**Overview of elastic constant C11, density, Young's modulus and formation energy in crystals of space group Fm-3m that contain molybdenum**

The table below lists the elastic constant C11, density, Young's modulus and formation energy of 12 crystals of space group Fm-3m that contain molybdenum, all calculated with PET-OMat-S in UPET.

| crystal | C11 (GPa) | density (g/cm³) | Young's modulus (GPa) | formation energy (eV/atom) |
|---|---|---|---|---|
| Li7Mo | 25 | 1.67 | 23 | 0.370 |
| Hg6Mo | 102 | 13.42 | 72 | 0.264 |
| Cd6Mo | 112 | 8.26 | 100 | 0.131 |
| Ga7Mo | 121 | 7.37 | 21 | 0.097 |
| Zn6Mo | 141 | 7.05 | 134 | -0.047 |
| Au7Mo | 144 | 17.06 | 44 | 0.223 |
| CrMoS6 | 160 | 2.93 | 57 | 0.127 |
| Mo3Te | 209 | 10.22 | 72 | 0.477 |
| AlMo3 | 250 | 8.43 | 151 | 0.008 |
| TiMo3 | 287 | 8.88 | 158 | -0.110 |
| NbMo3 | 402 | 9.68 | 244 | -0.073 |
| VMo3 | 407 | 9.28 | 245 | -0.095 |

- The highest elastic constant C11 in this set belongs to VMo3 (407 GPa). The lowest belongs to Li7Mo (25 GPa).
- There is a general trend in the table for the elastic constant C11 to be higher where the Young's modulus is higher.
- An example that goes the other way: the Young's modulus of Cd6Mo (100 GPa) is higher than that of Au7Mo (44 GPa), and still Cd6Mo has a lower elastic constant C11, 112 GPa compared with 144 GPa.
- Take Zn6Mo 141 GPa, Cd6Mo 112 GPa, Hg6Mo 102 GPa: a single element moves down its group from one entry to the next, and the elastic constant C11 goes down every time.